Calculations with r2SCAN in the unnamed plane-wave code gave maximum shift of a host atom and maximum atomic spin moment for 15 iron vacancies, as tabulated below.

```json
[
  {"crystal": "Sr2Fe2Se2OF2", "crystal structure": "I4/mmm", "defect": "Fe vacancy, cell of 35 atoms", "max. shift of a host atom (Å)": 0.18, "max. spin moment of an atom (μB)": 3.629},
  {"crystal": "Cr2FeS4", "crystal structure": "spinel", "defect": "Fe vacancy, cell of 27 atoms", "max. shift of a host atom (Å)": 0.07, "max. spin moment of an atom (μB)": 3.504},
  {"crystal": "Sr2FeO3", "crystal structure": "Immm", "defect": "Fe vacancy, cell of 29 atoms", "max. shift of a host atom (Å)": 0.29, "max. spin moment of an atom (μB)": 3.355},
  {"crystal": "KFeSe2", "crystal structure": "C2/c", "defect": "Fe vacancy, cell of 31 atoms", "max. shift of a host atom (Å)": 0.70, "max. spin moment of an atom (μB)": 3.346},
  {"crystal": "CsFeS2", "crystal structure": "Immm", "defect": "Fe vacancy, cell of 31 atoms", "max. shift of a host atom (Å)": 0.18, "max. spin moment of an atom (μB)": 3.271},
  {"crystal": "Fe2NiPt", "crystal structure": "Cmmm", "defect": "Fe vacancy, cell of 31 atoms", "max. shift of a host atom (Å)": 0.05, "max. spin moment of an atom (μB)": 3.225},
  {"crystal": "FeNi", "crystal structure": "P4/mmm", "defect": "Fe vacancy, cell of 31 atoms", "max. shift of a host atom (Å)": 0.12, "max. spin moment of an atom (μB)": 3.099},
  {"crystal": "FeCo", "crystal structure": "P2_1/m", "defect": "Fe vacancy, cell of 31 atoms", "max. shift of a host atom (Å)": 0.11, "max. spin moment of an atom (μB)": 2.999},
  {"crystal": "Ga5Fe3Co8", "crystal structure": "R-3m", "defect": "Fe vacancy (site 1 of 2), cell of 47 atoms", "max. shift of a host atom (Å)": 0.03, "max. spin moment of an atom (μB)": 2.986},
  {"crystal": "Al3Fe5", "crystal structure": "Im-3m", "defect": "Fe vacancy (next to 8 Fe), cell of 31 atoms", "max. shift of a host atom (Å)": 0.26, "max. spin moment of an atom (μB)": 2.852},
  {"crystal": "BaFe2As2", "crystal structure": "I4/mmm", "defect": "Fe vacancy, cell of 24 atoms", "max. shift of a host atom (Å)": 0.32, "max. spin moment of an atom (μB)": 2.829},
  {"crystal": "ZrFe4P2", "crystal structure": "P4_2/mnm", "defect": "Fe vacancy, cell of 27 atoms", "max. shift of a host atom (Å)": 0.13, "max. spin moment of an atom (μB)": 2.617},
  {"crystal": "GaFe3Ge2", "crystal structure": "P6/mmm", "defect": "Fe vacancy, cell of 35 atoms", "max. shift of a host atom (Å)": 0.07, "max. spin moment of an atom (μB)": 2.376},
  {"crystal": "Al3Fe2", "crystal structure": "I4/mmm", "defect": "Fe vacancy, cell of 24 atoms", "max. shift of a host atom (Å)": 0.14, "max. spin moment of an atom (μB)": 1.570},
  {"crystal": "FeS2", "crystal structure": "Pnnm", "defect": "Fe vacancy, cell of 47 atoms", "max. shift of a host atom (Å)": 0.08, "max. spin moment of an atom (μB)": 0.627}
]
```

The Fe vacancy in Sr2Fe2Se2OF2 has the largest maximum atomic spin moment, 3.629 μB, and the Fe vacancy in FeS2 the smallest, 0.627 μB. Across these crystals, maximum shift of a host atom and maximum atomic spin moment vary without a clear connection.